### Crystals of space group Pc that contain sulfur and their density, lattice parameter c, lattice parameter b and mean nearest-neighbour distance

Below, 7 crystals of space group Pc that contain sulfur are compared by their density, lattice parameter c, lattice parameter b and mean nearest-neighbour distance. Every entry is a calculated result, obtained with PET-OMAD-S in UPET.

```
crystal,density (g/cm³),c (Å),b (Å),mean nearest-neighbour distance (Å)
Fe2GeSeS2,6.440,5.72,5.613,2.22
GeSeS,4.055,6.15,8.012,2.28
HfTiS4,5.312,6.24,6.082,2.44
Cu3PS4,4.194,6.74,6.951,2.15
Zn2Cd4Se3S3,5.173,7.08,8.194,2.46
MgCdSeS,4.071,7.19,8.306,2.49
Cd2Pb2TeSe2S,7.664,7.24,8.384,2.80
```

The lattice parameter b and the lattice parameter c tend to increase together. GeSeS and HfTiS4 run against this tendency. GeSeS has the larger lattice parameter b (8.012 Å against 6.082 Å), yet its lattice parameter c is smaller (6.15 Å against 6.24 Å). The 3 crystals that contain cadmium have a mean lattice parameter b of 8.295 Å. For the others, the mean is 6.665 Å.